### Computed surface energy, work function, mean nearest-neighbour distance and net spin moment per atom for a set of films with (010) faces

The following table gives the surface energy, work function, mean nearest-neighbour distance and net spin moment per atom of 10 films with (010) faces, as calculated in the unnamed plane-wave code with PBEsol.

```
crystal         crystal structure    film  surface energy (J/m²)  work function (eV)  mean nearest-neighbour distance (Å)  net moment per atom (μB)
RbCuBr3(010)                 Pbcn  18.3 Å                  0.091                4.92                                2.647                     0.174
CoCuAg2(010)                 C2/m   8.0 Å                  1.315                4.32                                2.496                     0.412
NiCu2Pt(010)                 C2/m   6.6 Å                  2.289                4.75                                2.464                     0.115
Fe2Ni(010)                   Immm   8.4 Å                  2.715                4.54                                2.440                     2.000
Co2CuAg(010)                   Cm   6.5 Å                  1.872                4.51                                2.395                     0.878
Fe3CoNiPd(010)                 Cm   3.6 Å                  2.505                4.74                                2.385                     1.968
Co2Pd4Si3(010)               Amm2  10.3 Å                  2.246                4.88                                2.332                     0.138
Zr4CrN5(010)                 Immm   6.8 Å                  1.481                2.71                                2.177                     0.262
HfVO4(010)                   Cmmm   9.9 Å                  0.732                4.90                                1.934                     0.167
CuWO4(010)                   P2/c   5.5 Å                  0.321                6.63                                1.858                     0.159
```

In this table, the work function and the mean nearest-neighbour distance show no clear relation to each other. Although RbCuBr3(010) and HfVO4(010) share almost the same work function (4.92 eV against 4.90 eV), the mean nearest-neighbour distance of RbCuBr3(010) is 2.647 Å and that of HfVO4(010) is 1.934 Å. Of the crystals in the table, RbCuBr3(010) has the largest mean nearest-neighbour distance, at 2.647 Å, and CuWO4(010) has the smallest, at 1.858 Å.